Calculated substitution energy, distance to the site's neighbours and change in volume per atom of point defects in crystals that contain nickel

We calculated the substitution energy, distance to the site's neighbours and change in volume per atom of 8 point defects in crystals that contain nickel with SevenNet-0, using SevenNet 0.13.0, and collected the results in the table below.

```
crystal    crystal structure                      defect  substitution energy (eV)  mean distance to neighbours (Å)  change in volume (%)
Mn6Ni16P7              Fm-3m   S-doped, cell of 29 atoms                       1.7                            2.228                   0.2
Al2NiRu              Heusler  Mn-doped, cell of 32 atoms                       0.7                            2.577                   0.3
LaNiBN                P4/nmm  Zn-doped, cell of 32 atoms                       0.5                            2.232                   0.7
AlNi4As3               P-6m2  Sn-doped, cell of 32 atoms                       0.5                            2.548                   1.7
FeNi3                 I4/mmm  Mn-doped, cell of 32 atoms                       0.1                            2.502                   0.3
NiPdSiGe              Pmc2_1  Pt-doped, cell of 32 atoms                      -0.2                            2.522                   1.7
MnAl2Ni3              P4/mmm  Pd-doped, cell of 24 atoms                      -0.4                            2.574                   2.1
Ni3S4                  Fd-3m  Mg-doped, cell of 28 atoms                      -0.5                            2.373                   3.4
```

On the whole, the substitution energy goes down as the change in volume per atom goes up: where the change in volume per atom is larger, the substitution energy is mostly lower. The trend does not hold for Zn-doped LaNiBN and Mn-doped FeNi3. The change in volume per atom is 0.7 % for Zn-doped LaNiBN and 0.3 % for Mn-doped FeNi3, while the substitution energy is 0.5 eV for Zn-doped LaNiBN, which is higher than the 0.1 eV of Mn-doped FeNi3. Looking at the change in volume per atom, Mg-doped Ni3S4 comes out on top with 3.4 %, and S-doped Mn6Ni16P7 comes last with 0.2 %.